The data cover 15 crystals of the Cu3Au type. Their mean nearest-neighbour distance and bulk modulus were computed in SIESTA 5.4.2 at the optB88-vdW level. The mean atomic mass was taken from the formula, not from the calculations.

| crystal | mean atomic mass (u) | mean nearest-neighbour distance (Å) | bulk modulus (GPa) |
|---|---|---|---|
| TiPt3 | 158.3 | 2.795 | 237.15 |
| CoPt3 | 161.0 | 2.752 | 222.68 |
| MnPt3 | 160.0 | 2.783 | 214.90 |
| Pt3Sn | 176.0 | 2.885 | 198.71 |
| MnNi3 | 57.8 | 2.504 | 195.17 |
| TiPd3 | 91.8 | 2.773 | 186.24 |
| AlCo3 | 50.9 | 2.528 | 185.83 |
| Pt3Pb | 198.1 | 2.935 | 176.02 |
| Al3Rh | 46.0 | 2.758 | 129.60 |
| Al3Co | 35.0 | 2.692 | 125.96 |
| CoAg3 | 95.6 | 2.847 | 102.90 |
| TiZn3 | 61.0 | 2.758 | 101.23 |
| Ag3Bi | 133.1 | 3.107 | 76.06 |
| YPb3 | 177.6 | 3.471 | 48.87 |
| SrPb3 | 177.3 | 3.579 | 35.78 |

The largest mean nearest-neighbour distance in the table belongs to SrPb3, at 3.579 Å. The smallest belongs to MnNi3, at 2.504 Å. Crystals with a larger mean nearest-neighbour distance mostly have a higher mean atomic mass as well. This is a tendency, and exceptions occur. CoAg3 and CoPt3 form an exception. The mean nearest-neighbour distance of CoAg3 is 2.847 Å, against 2.752 Å for CoPt3. The mean atomic mass of CoAg3 is 95.6 u, which is lower than the 161.0 u of CoPt3.